The following table contains the band gap and mean nearest-neighbour distance of 8 films that contain indium. All values are calculated, using PBEsol in VASP 6.6.1.

```
crystal            crystal structure                     film  band gap (eV)  mean nearest-neighbour distance (Å)
InW(110)                           –   9 Å, In at the surface           0.00                               2.7075
In3SbAsP(010)                     Cm                    8.7 Å           0.97                               2.5948
InP(110)                 zinc blende                   14.5 Å           1.00                               2.5295
Al4InAs3P2(11-20)                R3m                    6.0 Å           0.34                               2.4098
InBi(100)                          –  12 Å, Bi at the surface           0.00                               3.0807
Al2InAs3(11-20)                 P3m1                    4.1 Å           1.75                               2.4391
InN(10-10)                         –  12 Å, In at the surface           0.22                               2.1097
InCuO2(10-10)                   R-3m                    3.8 Å           0.00                               1.8585
```

For these crystals, knowing the band gap gives little indication of the mean nearest-neighbour distance. Of the crystals in the table, InBi(100) has the largest mean nearest-neighbour distance (3.0807 Å) and InCuO2(10-10) the smallest (1.8585 Å).